## Outward shift of the neighbours, maximum shift of a host atom and defect formation energy for a set of gallium vacancies in crystals that contain phosphorus

UPET calculations at the PET-OMAD-S level gave the outward shift of the neighbours, maximum shift of a host atom and defect formation energy of 7 gallium vacancies in crystals that contain phosphorus shown in the table.

| crystal | crystal structure | defect | mean outward shift of neighbours (Å) | max. shift of a host atom (Å) | defect formation energy (eV) |
|---|---|---|---|---|---|
| GaInSbP | R3m | Ga vacancy, cell of 27 atoms | -0.529 | 2.27 | 0.29 |
| Ga6AsP2N3 | Cm | Ga vacancy (site 5 of 6), cell of 23 atoms | -0.091 | 2.00 | 2.54 |
| Ga3BiP2 | I-4m2 | Ga vacancy (next to 2 Bi and 2 P), cell of 29 atoms | -0.299 | 0.46 | 0.80 |
| Ga6As3P2N | Cm | Ga vacancy (site 2 of 6), cell of 35 atoms | 0.366 | 0.41 | 3.96 |
| AlGa5P2N4 | P3m1 | Ga vacancy (site 2 of 5), cell of 35 atoms | 0.311 | 0.39 | 4.68 |
| GaP | rock salt | Ga vacancy, cell of 31 atoms | 0.123 | 0.12 | 1.73 |
| Al2GaP3 | C222 | Ga vacancy, cell of 23 atoms | -0.094 | 0.12 | 4.46 |

With 4.68 eV, the Ga vacancy in AlGa5P2N4 has the highest defect formation energy in the table, while the Ga vacancy in GaInSbP has the lowest, 0.29 eV. Crystals with a higher defect formation energy mostly also have a larger outward shift of the neighbours.

The trend is broken by the Ga vacancy in Al2GaP3 and the Ga vacancy in GaP. With 4.46 eV, the Ga vacancy in Al2GaP3 has a higher defect formation energy than the Ga vacancy in GaP with 1.73 eV, but the outward shift of the neighbours of the Ga vacancy in Al2GaP3 (-0.094 Å) is smaller than that of the Ga vacancy in GaP (0.123 Å). The 3 crystals that contain nitrogen have a mean defect formation energy of 3.73 eV. For the others, the mean is 1.82 eV.

Only neutral defects are considered, with energies given for exchange of atoms with the pure elements.